Each row gives elastic constant C13 and maximum zone-centre phonon frequency without LO shift for one of 11 crystals of space group R-3m that contain tin. The values come from SevenNet-l3i5 calculations in SevenNet 0.13.0.

| crystal | C13 (GPa) | max. phonon at Γ, no LO shift (cm⁻¹) |
|---|---|---|
| Li4Zn2SnPb | 15.4 | 293.2 |
| TiSn3S8 | 20.3 | 298.8 |
| GeSnS2 | 47.9 | 248.5 |
| Ni3SnPbS2 | 49.8 | 369.9 |
| Fe3SnPb | 51.4 | 238.1 |
| Cu3Pd3Sn2 | 84.9 | 204.3 |
| Ni6HgSn | 94.6 | 224.2 |
| Cu3Rh3Sn2 | 95.0 | 203.7 |
| Co3Cu3Sn2 | 115.2 | 236.4 |
| HgPt6Sn | 125.0 | 173.5 |
| Co6HgSn | 136.4 | 243.9 |

Where the maximum zone-centre phonon frequency without LO shift is higher, the elastic constant C13 is mostly lower. The tendency does not hold for Co6HgSn and Cu3Pd3Sn2. Here Co6HgSn has the higher maximum zone-centre phonon frequency without LO shift, 243.9 cm⁻¹ against 204.3 cm⁻¹, but a higher elastic constant C13, 136.4 GPa against 84.9 GPa. Fe3SnPb and Co3Cu3Sn2 have nearly the same maximum zone-centre phonon frequency without LO shift, 238.1 cm⁻¹ and 236.4 cm⁻¹. Their elastic constants C13 differ clearly: 51.4 GPa against 115.2 GPa.